Computed mean nearest-neighbour distance and surface energy of films with (100) faces

The table below lists the mean nearest-neighbour distance and surface energy of 11 films with (100) faces, all calculated with SevenNet-0 in SevenNet 0.13.0.

\begin{tabular}{lrrrr}
\hline
crystal & crystal structure & film & mean nearest-neighbour distance (Å) & surface energy (J/m²) \\
\hline
Al4GaN5(100) & C2/m & 12.6 Å & 1.95 & 3.6 \\
Si2GeC(100) & Pmn2\_1 & 4.9 Å & 2.00 & 0.8 \\
Nb2CN(100) & Imm2 & 8.9 Å & 2.16 & 1.9 \\
NiPdSi2(100) & Pmn2\_1 & 3.4 Å & 2.27 & 1.0 \\
NiSi(100) & Pnma & 15.3 Å & 2.30 & 1.7 \\
VS(100) & Pnma & 8.8 Å & 2.30 & 1.0 \\
Re2SiGe(100) & P2\_1 & 9.6 Å & 2.46 & 1.1 \\
Ga5Sb4As(100) & Imm2 & 4.3 Å & 2.56 & 0.3 \\
ZrTa2Ga9(100) & C2/m & 6.9 Å & 2.65 & 0.9 \\
Mg4HgTe5(100) & I-4 & 5.1 Å & 2.72 & 0.4 \\
MgPb(100) & Pmma & 10.7 Å & 3.20 & 0.3 \\
\hline
\end{tabular}

Of all the crystals listed, MgPb(100) has the largest mean nearest-neighbour distance (3.20 Å) and Al4GaN5(100) the smallest (1.95 Å). If we compare the mean nearest-neighbour distance with the surface energy, the one generally rises as the other falls, though not in every case. One exception is Re2SiGe(100) compared with Si2GeC(100). Although the mean nearest-neighbour distance of Re2SiGe(100) is larger, at 2.46 Å against 2.00 Å, its surface energy of 1.1 J/m² is higher than the 0.8 J/m² of Si2GeC(100).